In this example we computed the formation energy and mean nearest-neighbour distance of 10 crystals that contain copper. Every calculation used HSE06 and was run in the unnamed plane-wave code.

| crystal | formation energy (eV/atom) | mean nearest-neighbour distance (Å) |
|---|---|---|
| MnCuO2 (I4_122) | −1.131 | 1.9384 |
| MnCu2SiS4 (Pmn2_1) | −0.769 | 2.2185 |
| Ga4Cu2P2SeS3 (C2) | −0.630 | 2.3339 |
| Ga2CuPSeS (C222_1) | −0.616 | 2.3428 |
| Ga2Cu2Te3S (C2) | −0.476 | 2.4340 |
| Cu2HgSiSe2S2 (Fmm2) | −0.470 | 2.2851 |
| ZnCu2PbS4 (I-42m) | −0.456 | 2.3547 |
| Cu2HgSiTe4 (I-42m) | −0.239 | 2.5911 |
| AlCu3 (Cu3Au type) | −0.187 | 2.6038 |
| CuAgSn (R-3m) | 0.075 | 2.6232 |

The formation energy was highest for CuAgSn at 0.075 eV/atom and lowest for MnCuO2 at −1.131 eV/atom. Next we compared the mean nearest-neighbour distance with the formation energy. Crystals with a larger mean nearest-neighbour distance mostly had a higher formation energy as well, though not in every case. The trend did not hold for every pair. Ga2CuPSeS had the larger mean nearest-neighbour distance (2.3428 Å against 2.2851 Å), yet its formation energy (−0.616 eV/atom) was lower than that of Cu2HgSiSe2S2 (−0.470 eV/atom).